# Computed values of band gap and net spin moment per atom for crystals of three elements

For 8 crystals of three elements, the band gap and net spin moment per atom were obtained from HSE06 calculations carried out with VASP, and the results are collected in the following table. The atomic positions and cell shapes had been optimized beforehand with PBE+D3(BJ).

```
crystal	structure	band gap (eV)	net moment per atom (μB)
MnPbI4	R-3m	3.1	0.8
MnBi2Te4	R-3m	0.7	0.7
NiICl	R3m	2.0	0.7
CrSiTe3	R-3	0.6	0.6
VPt2Se6	C2/m	0.0	0.2
ZrVS4	P-3m1	0.0	0.2
HfVS4	P-3m1	0.0	0.2
VAlSe4	P2/m	0.0	0.1
```

As a rule, those crystals whose band gap is larger also have a net spin moment per atom that is larger.